Here I collect 13 crystals of space group P3m1 that contain selenium together with their effective hole mass, mean nearest-neighbour distance and effective electron mass. All values come from my own r2SCAN+rVV10 calculations in VASP 6.6.1.

| crystal | hole mass (mₑ) | mean nearest-neighbour distance (Å) | electron mass (mₑ) |
|---|---|---|---|
| WMoTe2Se2 | 1.05 | 2.601 | 0.523 |
| Mo2TeSeS2 | 1.02 | 2.487 | 0.669 |
| Hf4SeS7 | 0.73 | 2.545 | 0.568 |
| PtSn3SeS7 | 0.59 | 2.538 | 0.492 |
| ScGeBi3Se7 | 0.49 | 2.800 | 0.198 |
| ZrSeS | 0.38 | 2.608 | 0.623 |
| Zr2Sn2SeS7 | 0.34 | 2.579 | 0.609 |
| Hf3SeS5 | 0.33 | 2.552 | 0.605 |
| HfSnSe3S | 0.29 | 2.647 | 0.407 |
| Hf5Se7S3 | 0.29 | 2.615 | 0.526 |
| GeBi3SbSe7 | 0.26 | 2.848 | 0.168 |
| GeBi2Sb2Se7 | 0.26 | 2.836 | 0.160 |
| In2TeSe | 0.16 | 2.743 | 0.094 |

I find the largest mean nearest-neighbour distance for GeBi3SbSe7, at 2.848 Å, and the smallest for Mo2TeSeS2, at 2.487 Å. Where the effective electron mass is larger, the mean nearest-neighbour distance is mostly smaller. I would point to ZrSeS and PtSn3SeS7 as a case that goes against this. Although ZrSeS has the larger effective electron mass (0.623 mₑ, compared with 0.492 mₑ), its mean nearest-neighbour distance (2.608 Å) is larger than that of PtSn3SeS7 (2.538 Å).